# Elastic constant C12, Debye temperature, longitudinal speed of sound and band gap for a set of crystals of space group P-3m1

For 9 crystals of space group P-3m1, the table gives the elastic constant C12, Debye temperature, longitudinal speed of sound and band gap as obtained from PBEsol calculations carried out with Quantum ESPRESSO 7.5.

```
crystal	C12 (GPa)	elastic Debye temperature (K)	longitudinal speed of sound (km/s)	band gap (eV)
Zr2SN2	146.9	529.29	7.072	0.534
TaNbC2	145.9	586.95	7.053	0.000
KTlI2	12.7	104.30	2.155	2.792
Sr2CaO3	58.2	488.72	6.305	3.240
MgAl2C2	90.1	826.19	9.424	1.658
SrIn2H2	37.0	280.91	3.729	0.000
Li2ZrN2	68.4	790.31	8.217	1.697
SrCd2Sb2	30.4	183.54	3.282	0.000
Sc2Ga3InN6	140.7	614.37	7.377	1.407
```

Crystals with a higher elastic constant C12 tend to have a higher longitudinal speed of sound as well, although the trend is not without exceptions. Zr2SN2 and MgAl2C2 show that the rule can fail. The elastic constant C12 is higher for Zr2SN2 (146.9 GPa) than for MgAl2C2 (90.1 GPa), whereas the longitudinal speed of sound is lower for Zr2SN2 (7.072 km/s) than for MgAl2C2 (9.424 km/s). Another case of this kind is TaNbC2 compared with Li2ZrN2. Although the elastic constant C12 of TaNbC2 (145.9 GPa) is higher than that of Li2ZrN2 (68.4 GPa), the longitudinal speed of sound of TaNbC2 (7.053 km/s) is lower than that of Li2ZrN2 (8.217 km/s). The highest elastic constant C12 in the table belongs to Zr2SN2 (146.9 GPa), the lowest to KTlI2 (12.7 GPa). Taking the 3 crystals that contain strontium as one group and the rest as another, the mean elastic constant C12 comes to 41.9 GPa and 100.8 GPa.